The table lists the surface energy, mean nearest-neighbour distance, band gap and electron affinity of 12 films that contain phosphorus. All values were calculated with PBEsol in VASP.

```
crystal	crystal structure	film	surface energy (J/m²)	mean nearest-neighbour distance (Å)	band gap (eV)	electron affinity (eV)
AlGa2P3(100)	C2	5.8 Å	1.01	2.34	0.372	5.1
AlGa2In2P5(010)	Imm2	7.9 Å	0.79	2.38	1.060	4.2
Ga2AsP(11-20)	R3m	7.8 Å	0.75	2.36	1.012	4.1
Al4SbAs2P(11-20)	R3m	8.1 Å	0.70	2.43	0.841	4.4
InP(110)	zinc blende	10.4 Å	0.69	2.53	0.990	4.2
Ga5SbAs2P2(010)	Cm	8.0 Å	0.68	2.39	0.899	4.1
InBAsP(100)	Pmn2_1	7.4 Å	0.66	2.11	1.086	4.1
Al3Ga3Sb2As3P(010)	Cm	12.3 Å	0.66	2.44	0.714	4.2
In5As4P(100)	I-4m2	6.4 Å	0.61	2.60	0.362	4.6
GaIn2As2P(010)	Cm	4.2 Å	0.51	2.42	1.589	3.6
Cd2P3I(001)	C2/c	3.7 Å	0.42	2.43	1.225	3.7
NaPF6(001)	Fm-3m	3.9 Å	0.10	1.71	7.170	1.9
```

The band gap of NaPF6(001) is the largest in this set, at 7.170 eV. At the other end, In5As4P(100) has a band gap of 0.362 eV. There is an inverse tendency between band gap and electron affinity. Crystals with a larger band gap mostly show a smaller electron affinity. The trend does not hold for AlGa2In2P5(010) and Ga5SbAs2P2(010). AlGa2In2P5(010) has a larger band gap than Ga5SbAs2P2(010) (1.060 eV and 0.899 eV). Its electron affinity of 4.2 eV is still larger than the 4.1 eV of Ga5SbAs2P2(010).